## Table of maximum zone-centre phonon frequency without LO shift, minimum optical phonon frequency and mean nearest-neighbour distance for crystals that contain lutetium

Here you find 15 crystals that contain lutetium with their maximum zone-centre phonon frequency without LO shift, minimum optical phonon frequency and mean nearest-neighbour distance, each calculated with SevenNet-l3i5 in SevenNet 0.13.0.

| crystal | max. phonon at Γ, no LO shift (cm⁻¹) | min. optical phonon at Γ (cm⁻¹) | mean nearest-neighbour distance (Å) |
|---|---|---|---|
| Lu3GaO6 (R3) | 607 | 107.70 | 2.091 |
| La2LuYO6 (Pm) | 539 | 71.84 | 2.278 |
| LuMgScGe2 (Cmmm) | 225 | 67.65 | 2.711 |
| Lu2Zn4CoPb4 (Pmm2) | 219 | 27.13 | 2.866 |
| LuTaO4 (Pmn2_1) | 938 | 20.06 | 1.942 |
| LuScAl2O6 (Imm2) | 729 | 11.76 | 1.944 |
| Lu2ZrS2N2 (P-6m2) | 664 | -43.17 | 2.422 |
| LuGaO3 (C2/m) | 688 | -57.20 | 2.004 |
| LuTaO4 (P-4m2) | 676 | -158.44 | 2.088 |
| La2LuAlO6 (P4/mmm) | 784 | -213.15 | 2.110 |
| LaLu2YO6 (P4/mmm) | 752 | -219.29 | 2.276 |
| Lu2YBiO6 (P4/mmm) | 606 | -228.49 | 2.256 |
| LuYAl2O6 (P4/mmm) | 806 | -266.07 | 2.000 |
| Lu2YScO6 (P4/mmm) | 752 | -286.37 | 2.262 |
| LuAl2InO6 (P4/mmm) | 843 | -343.07 | 1.994 |

You can see a tendency for the maximum zone-centre phonon frequency without LO shift to be lower where the mean nearest-neighbour distance is larger. LaLu2YO6 and Lu3GaO6 go against the tendency. The mean nearest-neighbour distance of LaLu2YO6 is larger (2.276 Å, compared with 2.091 Å), and still its maximum zone-centre phonon frequency without LO shift is higher: 752 cm⁻¹ compared with 607 cm⁻¹. Of all entries, Lu2Zn4CoPb4 shows the largest mean nearest-neighbour distance (2.866 Å) and LuTaO4 (Pmn2_1) the smallest (1.942 Å). A minus sign in front of a frequency marks it as imaginary. Imaginary frequencies show that this form of the structure is not stable.